Electron affinity, minimum direct gap and ionisation energy of films with (100) faces

Calculations with PBE in GPAW were performed for 8 films with (100) faces, and the resulting electron affinity, minimum direct gap and ionisation energy are collected in the table below. The structures used here were obtained beforehand by relaxation with PBEsol.

| crystal | crystal structure | film | electron affinity (eV) | minimum direct gap (eV) | ionisation energy (eV) |
|---|---|---|---|---|---|
| SiGeO4(100) | P-42_1m | 6.5 Å | 5.3 | 3.0 | 8.28 |
| Zn2HgTe2Se(100) | Imm2 | 6.4 Å | 3.8 | 1.3 | 5.13 |
| AlIn4Sb5(100) | Imm2 | 4.6 Å | 3.5 | 1.3 | 4.67 |
| ZrSe2(100) | Pca2_1 | 10.0 Å | 3.2 | 1.0 | 4.07 |
| CaPbH4(100) | Pmn2_1 | 9.0 Å | 2.4 | 1.2 | 3.15 |
| ZrHfO4(100) | Pmmn | 7.1 Å | 2.2 | 3.6 | 5.78 |
| ZrO2(100) | P4_2/nmc | 9.0 Å | 2.1 | 3.1 | 5.10 |
| HfO2(100) | – | 7 Å, O at the surface | 2.0 | 3.8 | 5.71 |

As a rule, the crystals with the larger minimum direct gap are also those with the higher ionisation energy. HfO2(100) and SiGeO4(100) run against this tendency. Although HfO2(100) has the larger minimum direct gap (3.8 eV, compared with 3.0 eV for SiGeO4(100)), its ionisation energy of 5.71 eV is lower than the 8.28 eV of SiGeO4(100).